# Results for crystals that contain molybdenum: densities of states near the Fermi level

For 12 crystals that contain molybdenum, I calculated the densities of states near the Fermi level with PBEsol, using GPAW 26.7.0. The values are collected below. Before these calculations, the structures were relaxed with a different method, r2SCAN. Unlike the other columns, the mean atomic mass is taken from the formula rather than from any calculation.

```
crystal	DOS within 0.2 eV of the Fermi level (states/eV per atom)	mean atomic mass (u)
WMoSi3Ge (Amm2)	0.1	72.78
TiWMoSi3 (Amm2)	0.2	68.65
Al5AgWMo (P4/mmm)	0.2	65.32
NbWMoSi6 (Imm2)	0.3	60.13
TiMoS3 (P2_1/m)	0.4	48.00
TaWMo2 (P2/m)	0.4	139.17
MoC (Cmcm)	0.5	53.98
Zr2HfMoSi4 (Pm)	0.6	71.15
ZrTiMo2Si4 (Pm)	0.7	55.42
PdWMoSi3 (Amm2)	0.7	78.41
Ru2Mo2CN3 (P3m1)	0.8	56.01
CoMo2 (I4/mcm)	1.1	83.61
```

The mean atomic mass does not follow the density of states near the Fermi level in any recognisable pattern here. The highest density of states near the Fermi level in the table belongs to CoMo2 (1.1 states/eV per atom), and the lowest to WMoSi3Ge (0.1 states/eV per atom).

Whether each of these crystals can be synthesised is not something these calculations reveal, and some of them exist only on paper.